### Table of elastic constant C44, lattice parameter c and elastic constant C11 for crystals of space group I-42m that contain oxygen

This table covers 9 crystals of space group I-42m that contain oxygen. The elastic constant C44, lattice parameter c and elastic constant C11 shown for each were calculated with PBEsol, with Quantum ESPRESSO 7.5 as the code.

\begin{tabular}{lrrr}
\hline
crystal & C44 (GPa) & c (Å) & C11 (GPa) \\
\hline
CaLi2SiO4 & 67.4 & 6.44 & 227 \\
CaLi2GeO4 & 55.0 & 6.57 & 217 \\
Li3VO4 & 49.2 & 8.60 & 102 \\
Li3BiO4 & 45.3 & 9.11 & 72 \\
CaLi2PbO4 & 22.4 & 6.90 & 195 \\
Rb3VO8 & 11.5 & 7.79 & 75 \\
Rb2KTaO8 & 10.7 & 7.78 & 78 \\
Rb3TaO8 & 10.3 & 7.95 & 76 \\
Cs3NbO8 & 8.3 & 8.17 & 65 \\
\hline
\end{tabular}

There is a tendency for a higher elastic constant C11 to come with a smaller lattice parameter c, with some exceptions. The trend does not hold for Li3VO4 and Rb3VO8. The elastic constant C11 is 102 GPa for Li3VO4 and 75 GPa for Rb3VO8, while the lattice parameter c is 8.60 Å for Li3VO4, which is larger than the 7.79 Å of Rb3VO8. If we take only the 3 crystals that contain calcium, the mean elastic constant C11 is 213 GPa. For the rest it is 78 GPa. For the elastic constant C11, the range runs from 65 GPa for Cs3NbO8 up to 227 GPa for CaLi2SiO4.

These results do not tell us which of the crystals can be made. Some of them exist only on paper.